# Crystals of space group P-3m1 that contain fluorine and their static permittivity and lattice parameter c

The following table collects calculated values of the static permittivity and lattice parameter c for 9 crystals of space group P-3m1 that contain fluorine. Each value was obtained with PBE, as implemented in VASP.

| crystal | static relative permittivity | c (Å) |
|---|---|---|
| Rb2PtF6 | 7.0 | 4.9568 |
| YSc2F9 | 7.5 | 7.2400 |
| Rb2GeF6 | 7.6 | 4.9562 |
| Rb2SnF6 | 8.3 | 4.9524 |
| Rb2TiF6 | 8.9 | 4.9280 |
| Cs2HfF6 | 9.2 | 5.1512 |
| Rb2HfF6 | 9.6 | 4.9367 |
| Rb2ZrF6 | 10.1 | 4.9306 |
| Ba2NF | 25.7 | 6.9263 |

The static permittivity ranges from 7.0 for Rb2PtF6 to 25.7 for Ba2NF. In this table, the static permittivity and the lattice parameter c show no clear relation. The series Rb2TiF6 8.9, Rb2ZrF6 10.1, Rb2HfF6 9.6 shows no steady trend in the static permittivity as one element moves down its group.